Calculated values (vdW-DF2, SIESTA) of the minimum direct gaps are tabulated for 8 crystals that contain barium. Relaxation of the structures had been done with PBE in advance. The mean atomic mass is not a calculated result. It follows from the formula.

| crystal | structure | minimum direct gap (eV) | mean atomic mass (u) |
|---|---|---|---|
| BaSeO4 | Pnma | 3.735 | 46.7 |
| Ba2NbInO6 | P4/mmm | 1.343 | 57.8 |
| Ba3TiO5 | I4/mcm | 2.784 | 60.0 |
| Ba2CdB6O12 | R-3 | 4.643 | 30.7 |
| Ba2SrTi3O9 | P-3m1 | 1.970 | 43.3 |
| Ba2MgB6O12 | R-3 | 5.563 | 26.5 |
| Ba2ZnB6O12 | R-3 | 5.251 | 28.4 |
| Ba2TaBiO6 | R-3 | 2.714 | 76.1 |

A higher mean atomic mass tends to go with a smaller minimum direct gap, though not in every case. An exception is Ba3TiO5: its mean atomic mass is higher than that of Ba2SrTi3O9 (60.0 u against 43.3 u), yet its minimum direct gap is larger (2.784 eV against 1.970 eV).

A mean minimum direct gap of 5.152 eV is found for the 3 crystals that contain boron, against 2.509 eV for the rest. Of all entries, the minimum direct gap is largest for Ba2MgB6O12, at 5.563 eV, and smallest for Ba2NbInO6, at 1.343 eV. Calculations like these leave open whether all of the crystals can be made, and some of them exist only on paper.